# Computed maximum atomic spin moment and maximum gap near the Fermi level of point defects in crystals that contain cadmium

We consider 7 point defects in crystals that contain cadmium. Their maximum atomic spin moment and maximum gap near the Fermi level were computed in GPAW at the PBE level and are listed below.

\begin{tabular}{lrrrr}
\hline
crystal & crystal structure & defect & max. spin moment of an atom (μB) & max. gap near the Fermi level (eV) \\
\hline
ZrCdB2O6 & R-3 & Zn-doped, cell of 40 atoms & 0.08 & 3.5 \\
CsCdF3 & cubic perovskite & Cd vacancy, cell of 34 atoms & 0.08 & 3.8 \\
AlInCdO4 & Imma & Cd-on-In antisite, cell of 28 atoms & 0.10 & 1.1 \\
MgCdPCl & I2\_12\_12\_1 & Cl interstitial, cell of 33 atoms & 0.13 & 1.3 \\
MgZn3Cd2O6 & C222 & Zn vacancy (site 2 of 2), cell of 23 atoms & 0.25 & 0.6 \\
Zn2CdO3 & P3m1 & Cd vacancy, cell of 23 atoms & 0.26 & 0.4 \\
ZnCdHgS3 & P3m1 & Mn-doped, +2\% biaxial strain in the (0001) plane, cell of 24 atoms & 4.18 & 0.4 \\
\hline
\end{tabular}

On the whole, the maximum gap near the Fermi level is smaller where the maximum atomic spin moment is larger. This is a tendency, not a law. Compare the Cl interstitial in MgCdPCl and the Cd-on-In antisite in AlInCdO4. The maximum atomic spin moment of the Cl interstitial in MgCdPCl is larger, at 0.13 μB against 0.10 μB. Yet its maximum gap near the Fermi level is larger: 1.3 eV against 1.1 eV. Consider the 3 crystals that contain zinc. Their mean maximum gap near the Fermi level is 0.5 eV. The remaining crystals average 2.4 eV.